**Electron affinity, minimum direct gap and ionisation energy of films with (010) faces**

We used GPAW with HSE06@PBE to calculate the electron affinity, minimum direct gap and ionisation energy of 19 films with (010) faces, and the table summarizes what came out. All structures were relaxed with PBEsol before these calculations.

| crystal | crystal structure | film | electron affinity (eV) | minimum direct gap (eV) | ionisation energy (eV) |
|---|---|---|---|---|---|
| Na3AlGeSe(010) | Ima2 | 6.9 Å | 1.88 | 1.259 | 2.919 |
| BaSnS2(010) | P2_1/c | 12.0 Å | 1.71 | 2.508 | 4.118 |
| Ge4SnTe5(010) | Cm | 6.3 Å | 4.12 | 0.749 | 4.773 |
| Ge4Te2SeS(010) | Cm | 8.0 Å | 3.84 | 1.177 | 4.889 |
| NaBiS2(010) | Fdd2 | 8.7 Å | 3.70 | 1.325 | 5.029 |
| AlGa3SbAs3(010) | Cm | 10.2 Å | 4.04 | 1.510 | 5.219 |
| AlGa4InAs6(010) | Cm | 12.2 Å | 3.92 | 1.751 | 5.356 |
| AlBN2(010) | Cm | 8.1 Å | 2.37 | 3.311 | 5.603 |
| AlGaIn2As4(010) | Cm | 4.2 Å | 3.39 | 2.405 | 5.608 |
| AlIn2P3(010) | Imm2 | 6.1 Å | 4.42 | 1.669 | 5.657 |
| Al3SbAsP(010) | Cm | 8.2 Å | 3.99 | 1.958 | 5.707 |
| ZrHfO4(010) | Pmmn | 5.4 Å | 1.52 | 4.310 | 5.830 |
| AlGaInP3(010) | Cm | 7.9 Å | 3.84 | 2.264 | 5.915 |
| Ga5AsP4(010) | Cm | 3.9 Å | 3.42 | 2.712 | 5.937 |
| ZnGeN2(010) | P2_1/c | 6.4 Å | 3.89 | 2.918 | 6.756 |
| AlGa2N3(010) | Imm2 | 9.5 Å | 3.42 | 3.468 | 6.768 |
| SiO2(010) | Cc | 13.1 Å | 4.29 | 3.568 | 7.862 |
| SrCl2(010) | Pnnm | 13.3 Å | 2.14 | 6.450 | 8.559 |
| Li2TaNbO6(010) | Amm2 | 9.8 Å | 3.67 | 5.103 | 8.770 |

The ionisation energy is highest for Li2TaNbO6(010) (8.770 eV) and lowest for Na3AlGeSe(010) (2.919 eV). As a rule, though not in every case, the crystals with a higher ionisation energy are also those with a larger minimum direct gap. AlIn2P3(010) and BaSnS2(010) run against this tendency. Although the ionisation energy of AlIn2P3(010) is higher, 5.657 eV as against 4.118 eV, its minimum direct gap (1.669 eV) is smaller than that of BaSnS2(010) (2.508 eV).